Calculations with PBE+U in VASP 6.6.1 give the band gap on the k-point mesh and formation energy of the 7 crystals of space group Pmc2_1 that contain fluorine shown in the table. Zero stands for any gap under 0.1 eV. Note on the columns: the mean atomic mass is obtained from the formula, not from the calculations.

```
crystal     gap on the k-point mesh (eV)  mean atomic mass (u)  formation energy (eV/atom)
Li2VTl3F9                            1.6                    57                       -2.68
K5MnF9                               1.4                    28                       -2.91
MnTl3Ag2F9                           0.6                    70                       -2.02
NaCrF5                               1.8                    24                       -2.79
RbMnF5                               2.3                    34                       -2.78
CsRbMn2F10                           2.3                    37                       -2.79
Na2MnTl3F9                           1.3                    59                       -2.50
```

In general, the higher the mean atomic mass, the higher the formation energy, although the trend is not strict. Compare K5MnF9 and NaCrF5: the mean atomic mass is 28 u for K5MnF9 and 24 u for NaCrF5, so K5MnF9 has the higher mean atomic mass. Its formation energy, however, is lower: -2.91 eV/atom against -2.79 eV/atom. The formation energy is highest for MnTl3Ag2F9 and lowest for K5MnF9, at -2.02 eV/atom and -2.91 eV/atom respectively.